# Computed net spin moment per atom and density for crystals that contain oxygen

Below are 13 crystals that contain oxygen with their net spin moment per atom and density, each calculated with PBE using Quantum ESPRESSO 7.5.

```
crystal,structure,net moment per atom (μB),density (g/cm³)
FePbO2,P4/mmm,0.80,8.569
Sr2RuPbO6,C2/m,0.20,7.011
La3Al2FeO9,P4/mmm,0.16,6.614
HfTiNb2O8,Cmm2,0.16,6.256
Y2AlFeO6,Fm-3m,0.10,5.737
VGeO4,Cmmm,0.16,5.227
ZnCr2O4,spinel,0.86,5.201
TiCr3O6,R3,0.20,4.988
Ti2NbVO8,Pmmm,0.14,4.668
GeFe2O4,I-42m,1.14,4.416
TiVO4,P2_1/c,0.17,4.365
Li2V3MnO8,P6_3mc,0.57,4.141
LiMnPO4,Fdd2,0.71,3.366
```

At 1.14 μB, the net spin moment per atom of GeFe2O4 is the largest in the table. The smallest net spin moment per atom belongs to Y2AlFeO6, with 0.10 μB. The density and the net spin moment per atom show no clear relation in this table. VGeO4 and ZnCr2O4 have nearly the same density (5.227 g/cm³ and 5.201 g/cm³) but clearly different net spin moments per atom (0.16 μB and 0.86 μB). Averaged over the 4 crystals that contain titanium, the net spin moment per atom is 0.17 μB. The remaining crystals average 0.52 μB.